Computed mean nearest-neighbour distance and surface energy for films with (001) faces

The table lists mean nearest-neighbour distance and surface energy for 6 films with (001) faces, all calculated with PET-OMAD-S+D3(BJ) in UPET 0.3.1.

| crystal | crystal structure | film | mean nearest-neighbour distance (Å) | surface energy (J/m²) |
|---|---|---|---|---|
| W2MoSi6(001) | C222 | 6.6 Å | 2.522 | 2.936 |
| WMo2Si6(001) | C222 | 6.6 Å | 2.518 | 2.838 |
| Ir2SbAsS2(001) | P2_1 | 11.8 Å | 2.352 | 1.887 |
| TiCu4S4(001) | I-42m | 20.9 Å | 2.253 | 0.701 |
| LiF(001) | rock salt | 4.0 Å | 1.978 | 0.667 |
| LiCl(001) | rock salt | 10.2 Å | 2.448 | 0.399 |

- Crystals with a larger mean nearest-neighbour distance mostly have a higher surface energy as well, though not without exceptions.
- Compare LiCl(001) with TiCu4S4(001): LiCl(001) has the larger mean nearest-neighbour distance, 2.448 Å against 2.253 Å, and still its surface energy (0.399 J/m²) is lower than that of TiCu4S4(001) (0.701 J/m²).
- The mean nearest-neighbour distance is largest for W2MoSi6(001) (2.522 Å) and smallest for LiF(001) (1.978 Å).